Computed ionisation energy and minimum direct gap of films with (110) faces

We calculated the ionisation energy and minimum direct gap of 8 films with (110) faces with BLYP in VASP 6.6.1. The table reports the results. Before these calculations, the structures were relaxed with PBEsol.

```json
[
  {"crystal": "HfPtSn2Te8(110)", "crystal structure": "–", "film": "11 Å, Hf at the surface", "ionisation energy (eV)": 4.6, "minimum direct gap (eV)": 0.33},
  {"crystal": "ScPdSb(110)", "crystal structure": "half-Heusler", "film": "4.4 Å", "ionisation energy (eV)": 3.7, "minimum direct gap (eV)": 0.47},
  {"crystal": "Al2SbAs(110)", "crystal structure": "–", "film": "8 Å, Sb at the surface", "ionisation energy (eV)": 4.5, "minimum direct gap (eV)": 1.12},
  {"crystal": "GaAlN2(110)", "crystal structure": "P4/mmm", "film": "10.3 Å", "ionisation energy (eV)": 4.0, "minimum direct gap (eV)": 1.42},
  {"crystal": "BeSnP2(110)", "crystal structure": "I-42d", "film": "3.8 Å", "ionisation energy (eV)": 5.2, "minimum direct gap (eV)": 1.43},
  {"crystal": "Ge(110)", "crystal structure": "Ia-3", "film": "4.9 Å, H-capped", "ionisation energy (eV)": 4.6, "minimum direct gap (eV)": 1.49},
  {"crystal": "Al2AsP(110)", "crystal structure": "–", "film": "8 Å, P at the surface", "ionisation energy (eV)": 5.3, "minimum direct gap (eV)": 1.80},
  {"crystal": "AlAs(110)", "crystal structure": "–", "film": "8 Å, As at the surface", "ionisation energy (eV)": 5.2, "minimum direct gap (eV)": 1.81}
]
```

On the whole, the crystals with the larger minimum direct gap are also those with the higher ionisation energy. One exception is GaAlN2(110). Its minimum direct gap of 1.42 eV exceeds the 0.33 eV of HfPtSn2Te8(110), but its ionisation energy (4.0 eV) is lower than that of HfPtSn2Te8(110) (4.6 eV). The minimum direct gap hardly separates GaAlN2(110) (1.42 eV) from BeSnP2(110) (1.43 eV). The ionisation energy does, with 4.0 eV against 5.2 eV.